Degrees of spin polarisation near the Fermi level across crystals of three elements

For this table we took 14 crystals of three elements and ran r2SCAN calculations in VASP to get their degrees of spin polarisation near the Fermi level. The geometries came from an earlier relaxation with PBEsol. We did not compute the mean atomic mass. We just read it off the chemical formula.

```
crystal            degree of spin polarisation (%)  mean atomic mass (u)
Mn2CoIr (C2/m)                                20.3                 90.26
Mn3NiN (Pm-3m)                                22.9                 47.50
AlCoCu2 (P4mm)                                25.1                 53.25
CrCd2Ge2 (Imm2)                               30.2                 84.42
NbCrSe2 (P-6m2)                               38.4                 75.71
EuPtGe3 (I4mm)                                46.5                112.99
Fe2Ni3Pt3 (P-4m2)                             53.1                109.13
MnNi3Pt4 (P4mm)                               57.2                126.42
TaVSe5 (I4mm)                                 57.4                 89.54
CoNi2Cu (C2/m)                                65.9                 59.97
FeCo2Pd3 (Pmm2)                               68.6                 82.16
KTiSe2 (R3m)                                  97.8                 61.23
LaSmCl6 (P-6)                                100.0                 62.75
VCrO4 (Cmmm)                                 100.0                 27.82
```

Put side by side, degree of spin polarisation near the Fermi level and mean atomic mass showed no clear relation for these crystals. Among the 3 crystals that contain manganese, the average degree of spin polarisation near the Fermi level was 33.5 %, against 62.1 % among all the others.